With r2SCAN+D4 in VASP, the estimated Vickers hardness, band gap and volume per atom were calculated for 8 crystals with the zinc-blende structure. The results are listed in the table.

\begin{tabular}{lrrr}
\hline
crystal & estimated Vickers hardness (GPa) & band gap (eV) & volume per atom (Å³) \\
\hline
InN & 8 & 0.0 & 15.54 \\
GaSb & 5 & 0.5 & 28.48 \\
InP & 5 & 1.1 & 25.47 \\
GaP & 9 & 1.8 & 20.03 \\
AlP & 8 & 1.9 & 20.30 \\
GaN & 18 & 2.2 & 11.32 \\
AlN & 20 & 3.9 & 10.33 \\
BN & 61 & 5.0 & 5.86 \\
\hline
\end{tabular}

Consider BN 61 GPa, AlN 20 GPa, GaN 18 GPa, InN 8 GPa. One element is replaced by the next one down its group. The estimated Vickers hardness falls every time. A tendency is seen between estimated Vickers hardness and volume per atom. Where the estimated Vickers hardness is higher, the volume per atom is mostly smaller. GaP is an exception. Its estimated Vickers hardness is higher than that of InN (9 GPa against 8 GPa). Yet its volume per atom, 20.03 Å³, is larger than that of InN, 15.54 Å³.